The table below lists the distance to the site's neighbours and change in volume per atom of 14 point defects in crystals that contain barium, calculated with PET-OMat-S in UPET.

| crystal | crystal structure | defect | mean distance to neighbours (Å) | change in volume (%) |
|---|---|---|---|---|
| Ba2TiPbO6 | Fm-3m | 4.17% N | 2.1067 | 0.55 |
| BaNiO2 | Cmcm | 25% Al | 1.8561 | -0.52 |
| BaO2 | I4/mmm | K-doped, cell of 24 atoms | 2.8706 | 0.31 |
| BaMgMnO3 | Imm2 | Ga-doped, cell of 36 atoms | 2.0136 | 0.36 |
| BaPd2BiSb | Pmm2 | 25% Au | 2.8443 | 1.89 |
| BaWO4 | I4_1/a | Cs-doped, cell of 24 atoms | 2.9832 | 4.01 |
| BaReO3 | cubic perovskite | 14.3% Bi | 2.2710 | 4.65 |
| BaCdSbF | P4/nmm | 25% Si | 2.7544 | -2.06 |
| BaH2 | Pnma | La-doped, cell of 24 atoms | 2.5221 | -3.37 |
| Ba3ZnN2O | P4/mmm | Ge-doped, cell of 28 atoms | 2.2364 | 5.26 |
| BaSrTiSnO6 | F-43m | Mg-doped, cell of 40 atoms | 2.7967 | 0.20 |
| Ba3Zr2O7 | I4/mmm | 14.3% As | 2.8928 | 14.68 |
| Ba2ZrHfO6 | P4/mmm | 8.33% F | 2.2835 | 1.10 |
| Ba2HfS4 | I4/mmm | 25% La | 3.2267 | -2.66 |

The largest change in volume per atom in the table belongs to Ba3Zr2O7 with 14.3% As, with 14.68 %. The smallest belongs to La-doped BaH2, with -3.37 %. Knowing the distance to the site's neighbours of a crystal in this table says little about its change in volume per atom. With distance to the site's neighbours values of 2.8443 Å and 2.8928 Å, BaPd2BiSb with 25% Au and Ba3Zr2O7 with 14.3% As are almost equal in this respect. Their changes in volume per atom, 1.89 % and 14.68 %, differ clearly.